Effective hole mass and band gap of crystals of space group Pnma

The table lists the effective hole mass and band gap of 6 crystals of space group Pnma, calculated with mTASK in VASP. Prior to these calculations, all structures were relaxed with r2SCAN+D3(BJ). The mean atomic mass listed in the table is obtained from the formula and does not depend on the calculations.

| crystal | hole mass (mₑ) | band gap (eV) | mean atomic mass (u) |
|---|---|---|---|
| HgSe | 0.7 | 1.8 | 139.8 |
| HgS | 0.8 | 2.4 | 116.3 |
| Te2C | 0.7 | 1.4 | 89.1 |
| Se2C | 1.3 | 3.1 | 56.7 |
| CS2 | 1.8 | 4.0 | 25.4 |
| CO2 | 4.1 | 9.9 | 14.7 |

A larger band gap is, for most entries, accompanied by a larger effective hole mass.